Here we have 14 crystals that contain rhenium, and for each one the table lists the density, Young's modulus and elastic constant C12, which we calculated with SevenNet-l3i5 in SevenNet.

| crystal | structure | density (g/cm³) | Young's modulus (GPa) | C12 (GPa) |
|---|---|---|---|---|
| NaReO4 | I4_1/a | 5.075 | 26.21 | 9.05 |
| AgReO4 | I4_1/a | 6.542 | 11.33 | 11.58 |
| Re3MoTe4S4 | R3m | 7.993 | 41.38 | 38.62 |
| ReMoO6 | P4/mmm | 5.654 | 274.98 | 43.83 |
| LiDy4Cd2Re | R-3m | 9.016 | 32.11 | 58.13 |
| Sr2CdReO6 | Fm-3m | 6.577 | 50.04 | 86.34 |
| ZnRePb2O6 | Fm-3m | 9.630 | 98.70 | 113.99 |
| Ba2HfReO6 | P4/mmm | 8.593 | 200.99 | 118.43 |
| Fe2Re | P6_3/mmc | 14.020 | 326.86 | 162.18 |
| ReMoP2 | P-3m1 | 9.893 | 176.20 | 163.49 |
| AgRe4 | I4/mmm | 17.984 | 172.37 | 176.22 |
| AlCoNiRe | P4mm | 11.089 | 202.11 | 206.85 |
| Hf2VRe3 | P6_3/mmc | 15.581 | 28.64 | 224.66 |
| Re2W3 | R-3m | 19.533 | 246.52 | 273.72 |

There's a tendency here. Where the density is higher, the elastic constant C12 is usually higher as well. If you compare AgReO4 with ReMoO6, it goes against the trend. AgReO4 has the higher density (6.542 g/cm³ against 5.654 g/cm³), and still its elastic constant C12 (11.58 GPa) is lower than that of ReMoO6 (43.83 GPa).